Computed change in volume per atom and distance to the site's neighbours of point defects in crystals that contain aluminium

For 15 point defects in crystals that contain aluminium, the change in volume per atom and distance to the site's neighbours were calculated with MACE-MPA-0 using MACE 0.3.16, and the results are collected in the table.

```
crystal      crystal structure                                           defect  change in volume (%)  mean distance to neighbours (Å)
Sc3AlN4                   R-3m                                          6.25% S                 3.087                             2.39
Mg2Al3GaO8                  Cm                       Ge-doped, cell of 28 atoms                 2.566                             2.19
Al5InN6                   P3m1                                         6.67% Ge                 1.373                             1.92
GaAlP2                  Pmc2_1                       Mg-doped, cell of 32 atoms                 1.360                             2.51
TiTa2NbAl12               Pmmm                       Zr-doped, cell of 32 atoms                 1.351                             2.84
Al2O3                     C2/m                                         8.33% Ge                 0.791                             1.80
Al5GaN6                     Cm                                          8.33% C                 0.607                             1.91
Al2AsP                    P3m1                       Zn-doped, cell of 36 atoms                 0.521                             2.44
AlCu                      C2/m                                           10% Ga                 0.237                             2.70
AlGaAsN                   P3m1                                            25% S                 0.116                             2.40
Al10WMo                   P312                       Ga-doped, cell of 36 atoms                 0.095                             2.78
AlGa2InSb4                  Pm                       Sn-doped, cell of 32 atoms                 0.048                             2.84
TiAlGa                   I-4m2                       Zn-doped, cell of 24 atoms                −0.302                             2.79
ThAlRh                   P-62m                                         16.7% Zn                −0.313                             2.84
Al3Ag                   P4/mmm  16.7% Si, −1% biaxial strain in the (001) plane                −0.449                             2.86
```

On the whole, the change in volume per atom was smaller where the distance to the site's neighbours was larger, although the tendency was not strict. Zr-doped TiTa2NbAl12 did not follow this tendency. Its distance to the site's neighbours was larger than that of AlGaAsN with 25% S (2.84 Å against 2.40 Å), yet its change in volume per atom was larger, at 1.351 % against 0.116 %.